### Ionisation energy and band gap for a set of sheets that contain silicon

This table holds 7 sheets that contain silicon. Each row gives the ionisation energy and band gap, calculated with PBEsol in VASP 6.6.1.

```
crystal       ionisation energy (eV)  band gap (eV)
Zn3SiPb2Cl18                     7.7           1.52
Cd3SiPb2Cl18                     7.6           1.52
Zn3Si2PbCl18                     7.6           1.46
Hg3SiPb2Cl18                     7.4           1.34
SiSn2S6                          6.5           1.22
SiGe10P12C                       5.7           1.21
SiAs                             5.3           1.46
```

The band gap and the ionisation energy tend to rise together. A larger band gap usually goes with a higher ionisation energy. An exception is SiAs against SiSn2S6: SiAs has the larger band gap of the two (1.46 eV against 1.22 eV), yet its ionisation energy of 5.3 eV is lower than that of SiSn2S6 (6.5 eV).